## Results for crystals that contain oxygen: volume per atom and elastic constant C33

Listed below are the volume per atom and elastic constant C33 of 9 crystals that contain oxygen. The numbers come from calculations with r2SCAN as the method and the unnamed code as the code. It should be kept in mind that some of these crystals exist only on paper, and calculations like these do not show whether they can be made.

| crystal | structure | volume per atom (Å³) | C33 (GPa) |
|---|---|---|---|
| YGaO3 | P6_3cm | 12.3 | 317.52 |
| La4CdS6O | P6_3mc | 22.8 | 132.30 |
| SrMnTeO6 | P312 | 13.4 | 126.16 |
| GeO2 | P3_221 | 13.6 | 111.35 |
| AlInCu2O4 | P-3m1 | 11.8 | 465.62 |
| KNa2CuO2 | I4mm | 16.8 | 56.27 |
| BaCaSn2O6 | P4/mmm | 13.5 | 312.72 |
| K3Ta2NbO9 | P4/mmm | 12.7 | 448.74 |
| Rb2KTaNb2O9 | P3m1 | 13.3 | 230.93 |

The largest volume per atom in this set belongs to La4CdS6O (22.8 Å³) and the smallest to AlInCu2O4 (11.8 Å³). As a rule, where the volume per atom is larger, the elastic constant C33 is lower. The tendency does not hold for La4CdS6O compared with GeO2. With 22.8 Å³ its volume per atom is larger than the 13.6 Å³ of GeO2, while its elastic constant C33 of 132.30 GPa is higher than 111.35 GPa.